We calculate the density and band gap of 10 crystals that contain oxygen with PBE, using ABINIT, and collect the results in the table below.

| crystal | structure | density (g/cm³) | band gap (eV) |
|---|---|---|---|
| TiPbTeO2 | P4/mmm | 7.259 | 0.0 |
| Cr3GaO | Pm-3m | 7.138 | 0.0 |
| AgO | P4_2/mmc | 6.803 | 0.0 |
| SrTi2PbO6 | P4mm | 6.416 | 1.9 |
| AlGaIn2O6 | P-6m2 | 6.044 | 1.6 |
| BaTiO3 | Amm2 | 5.806 | 2.4 |
| SnSiO4 | P-42_1m | 5.758 | 1.8 |
| LiGaInCuO4 | P3m1 | 5.225 | 0.2 |
| Ca6TiO8 | Fm-3m | 3.243 | 3.5 |
| Li2O | antifluorite | 1.997 | 5.0 |

- Sort the table by density, and the band gap mostly decreases along it.
- Compare SrTi2PbO6 and LiGaInCuO4: the density is 6.416 g/cm³ for SrTi2PbO6 and 5.225 g/cm³ for LiGaInCuO4, while the band gap is 1.9 eV and 0.2 eV. So SrTi2PbO6 has the higher density but a larger band gap.
- The mean band gap is 0.6 eV for the 3 crystals that contain gallium and 2.1 eV for the rest.

These calculations do not tell us whether all of these crystals can be made. Some of them exist only on paper.